# Crystals of space group R-3m that contain phosphorus and their calculated density and c-axis Drude plasma energy

The following table gives the calculated density and c-axis Drude plasma energy for each of 9 crystals of space group R-3m that contain phosphorus. All values were obtained with r2SCAN in the unnamed code.

| crystal | density (g/cm³) | c-axis Drude plasma energy (eV) |
|---|---|---|
| In2SbP | 6.513 | 5.802 |
| Ga2SbP | 6.040 | 7.228 |
| Mg2Ni3P | 5.614 | 6.987 |
| GaInP2 | 5.468 | 6.728 |
| InBP2 | 4.903 | 8.872 |
| AlInP2 | 4.599 | 5.678 |
| Al2SbP | 4.388 | 5.752 |
| Al2AsP | 3.879 | 4.682 |
| Al2PN | 3.472 | 4.170 |

A general tendency may be observed here: the higher the density, the higher, as a rule, the c-axis Drude plasma energy. Consider, as a counterexample, In2SbP and InBP2. The density is 6.513 g/cm³ for In2SbP and 4.903 g/cm³ for InBP2, whereas the c-axis Drude plasma energy is 5.802 eV and 8.872 eV, so the c-axis Drude plasma energy of In2SbP is lower despite its higher density.